Covered here: 9 point defects in crystals that contain magnesium, each with its density of states near the Fermi level and outward shift of the neighbours as calculated by PBE in VASP.

| crystal | crystal structure | defect | DOS within 0.4 eV of the Fermi level (states/eV per atom) | mean outward shift of neighbours (Å) |
|---|---|---|---|---|
| Mg2CdPI2Cl | P4/mmm | P-on-I antisite, cell of 28 atoms | 0.3 | -0.30 |
| MgAgSb | P4/nmm | Ag-on-Sb antisite, cell of 24 atoms | 0.3 | -0.06 |
| Mg14AlBi | P-6m2 | Mg vacancy (next to 1 Al, 1 Bi and 10 Mg), cell of 31 atoms | 0.4 | -0.04 |
| MgAl2 | Cmcm | Al vacancy (next to 8 Al and 4 Mg), cell of 35 atoms | 0.4 | -0.02 |
| MgAl3B8 | P6/mmm | Al vacancy (site 2 of 2), cell of 47 atoms | 0.1 | -0.01 |
| Mg3FeB8 | Cmmm | Mg vacancy (site 2 of 2), cell of 23 atoms | 0.3 | -0.01 |
| MgMnGe | P4/nmm | Mg vacancy, cell of 23 atoms | 0.6 | 0.00 |
| Mg5Hg3 | P6_3/mcm | Hg-on-Mg antisite (8-fold site), cell of 32 atoms | 0.3 | 0.07 |
| Mg6CdFeO8 | P4/mmm | Fe-on-Mg antisite (site 3 of 3), cell of 32 atoms | 0.2 | 0.07 |

Sorted by outward shift of the neighbours, the crystals fall in no recognizable order of density of states near the Fermi level.